The table lists 12 crystals that contain hydrogen. For each, it gives the mean nearest-neighbour distance and minimum optical phonon frequency. The values were calculated with r2SCAN+D3(BJ) in VASP.

```
crystal   structure  mean nearest-neighbour distance (Å)  min. optical phonon at Γ (cm⁻¹)
H4C4NO         C2/c                                1.119                               71
H5C5N3O         P-1                                1.148                               56
ScHO2        Cmc2_1                                1.536                              190
H4C5         P2_1/c                                1.121                               64
SiH           P-3m1                                1.488                              398
H3C4S        P2_1/c                                1.198                               37
HgH3CSO3       C2/c                                1.385                               31
H4C9N2O        C2/m                                1.204                               56
H10C15O2        P-1                                1.150                               38
CdH6C2       P2_1/c                                1.209                               26
H2C3S2       P2_1/c                                1.307                               41
TeH3C4       P2_1/c                                1.243                               30
```

The minimum optical phonon frequency was highest for SiH (398 cm⁻¹) and lowest for CdH6C2 (26 cm⁻¹). No clear pattern connected mean nearest-neighbour distance with minimum optical phonon frequency among these crystals.